## Crystals that contain arsenic: maximum zone-centre phonon frequency without LO shift, Poisson's ratio and bulk modulus

The calculations used GFN1-xTB as implemented in tblite 0.8.0. They were carried out for 14 crystals that contain arsenic. The table gives the resulting maximum zone-centre phonon frequency without LO shift, Poisson's ratio and bulk modulus.

```
crystal,structure,"max. phonon at Γ, no LO shift (cm⁻¹)",Poisson's ratio,bulk modulus (GPa)
B7As2P3N2,Imm2,880.2,0.206,188
Ga3InAsN3,P3m1,471.8,0.327,78
Al5AsP4,Cm,401.3,0.276,69
Al5AsP4,Imm2,410.5,0.276,69
Al4As3P,Pc,405.1,0.305,68
Al3In3AsP5,Pmm2,398.0,0.327,68
Al3As2P,Cmc2_1,404.7,0.299,68
Al4As3P,P3m1,413.8,0.307,68
AlIn6As2P5,R3m,364.9,0.349,63
Ga3InAs4,P-43m,228.9,0.328,61
Ga2InAs3,P3m1,245.9,0.325,59
AlGa3SbAs3,P3m1,370.1,0.325,59
Ga5InSbAs5,P3m1,256.2,0.314,58
In4As3P,P3m1,335.4,0.374,56
```

Where the maximum zone-centre phonon frequency without LO shift is higher, the bulk modulus is mostly higher too. Al4As3P (P3m1) and Al5AsP4 (Cm) go against this tendency. Al4As3P (P3m1) has the higher maximum zone-centre phonon frequency without LO shift, 413.8 cm⁻¹ against 401.3 cm⁻¹. Yet its bulk modulus is lower, 68 GPa against 69 GPa. In4As3P and Ga3InAs4 likewise contradict the tendency. Of the two, In4As3P has the higher maximum zone-centre phonon frequency without LO shift (335.4 cm⁻¹ versus 228.9 cm⁻¹). The bulk modulus of In4As3P (56 GPa) is still lower than that of Ga3InAs4 (61 GPa).